The table below lists 19 point defects in crystals that contain silicon together with their distance to the site's neighbours, change in volume per atom and substitution energy, all of which were calculated with SevenNet-0 in SevenNet.

\begin{tabular}{lrrrrr}
\hline
crystal & crystal structure & defect & mean distance to neighbours (Å) & change in volume (\%) & substitution energy (eV) \\
\hline
SnGeSiC & R3m & P-doped, cell of 28 atoms & 2.2451 & 3.805 & -1.2 \\
Si5Ge4C & R3m & Bi-doped, cell of 30 atoms & 2.6997 & 3.396 & 1.1 \\
NiSi2 & fluorite & Zn-doped, cell of 24 atoms & 2.5205 & 3.383 & 2.3 \\
SrGaSiH & P3m1 & Sn-doped, cell of 36 atoms & 2.0816 & 1.692 & 0.6 \\
SiC & P3m1 & B-doped, cell of 40 atoms & 1.9964 & 1.128 & 1.6 \\
TiSiC2 & P3m1 & P-doped, cell of 48 atoms & 2.4050 & 1.128 & -0.9 \\
HfCoNiSi2 & C2/m & Al-doped, cell of 30 atoms & 2.3152 & 0.649 & 0.9 \\
YRu2Si2 & I4/mmm & Ce-doped, cell of 25 atoms & 3.2418 & 0.351 & 0.1 \\
Si4Ge3C & P-43m & Al-doped, cell of 32 atoms & 1.9828 & 0.316 & -0.1 \\
CaSi2 & R-3m & Na-doped, cell of 24 atoms & 3.0964 & 0.194 & 1.1 \\
Si2Sn & I-4m2 & In-doped, cell of 30 atoms & 2.5898 & 0.169 & 0.3 \\
Si2Ge & P-3m1 & Co-doped, −1.2\% biaxial strain in the (0001) plane, cell of 54 atoms & 2.2062 & -0.243 & 0.6 \\
Ta2Si & I4/mcm & Ni-doped, cell of 24 atoms & 2.5994 & -0.443 & 1.0 \\
LaMnSi2 & Cmcm & Ce-doped, −1\% biaxial strain in the (010) plane, cell of 32 atoms & 3.1668 & -0.674 & -0.1 \\
CdSiP2 & I-42d & Ti-doped, cell of 40 atoms & 2.4186 & -0.848 & -0.9 \\
HfSiO4 & F-43m & Bi-doped, cell of 24 atoms & 2.1489 & -1.555 & 8.2 \\
SiGe & zinc blende & O-doped, cell of 32 atoms & 2.3900 & -2.212 & -0.8 \\
Si3N4 & I-43d & B-doped, cell of 28 atoms & 1.6079 & -2.735 & 2.1 \\
SiGe2 & C2/m & B-doped, cell of 24 atoms & 2.1574 & -3.757 & 1.1 \\
\hline
\end{tabular}

P-doped SnGeSiC stands out with a change in volume per atom of 3.805 %, the largest in the table, while the change in volume per atom of B-doped SiGe2, at −3.757 %, is the smallest. No clear trend emerges when the distance to the site's neighbours is set against the change in volume per atom for the crystals listed here. Among the crystals in the table, 5 contain carbon. Their mean change in volume per atom is 1.955 %, whereas the mean for the others is −0.431 %. The defects considered here are neutral, and their energies refer to atoms exchanged with the pure elements.